Calculations with PBEsol in the unnamed code gave the Young's modulus, formation energy and Poisson's ratio listed here for 8 crystals that contain copper.

| crystal | Young's modulus (GPa) | formation energy (eV/atom) | Poisson's ratio |
|---|---|---|---|
| Sr4MnCuO6 (C2/m) | 124.52 | −2.3016 | 0.282 |
| CaCu2Sn2 (C2/m) | 81.52 | −0.3561 | 0.306 |
| Co2CuBiO4 (C2/m) | 167.14 | −0.8558 | 0.328 |
| Ga2CuAgTe2Se2 (C2) | 59.52 | −0.3079 | 0.328 |
| Ni2CuSn (Pmmm) | 163.70 | −0.1338 | 0.340 |
| Zr4Ti4Cu3Ag (I4mm) | 110.41 | −0.0552 | 0.347 |
| CuMo (P4/mmm) | 174.91 | 0.2234 | 0.369 |
| Ga2CoCu (Heusler) | 111.42 | −0.1491 | 0.385 |

As a tendency, crystals with a higher Poisson's ratio also showed a higher formation energy. Ga2CoCu and Zr4Ti4Cu3Ag went against this. Ga2CoCu had the higher Poisson's ratio, 0.385 against 0.347, but its formation energy, −0.1491 eV/atom, was lower than the −0.0552 eV/atom of Zr4Ti4Cu3Ag. The Poisson's ratio ranged from 0.282 for Sr4MnCuO6 to 0.385 for Ga2CoCu.

Some of these crystals exist only on paper, and the calculations did not show whether all of them can be made.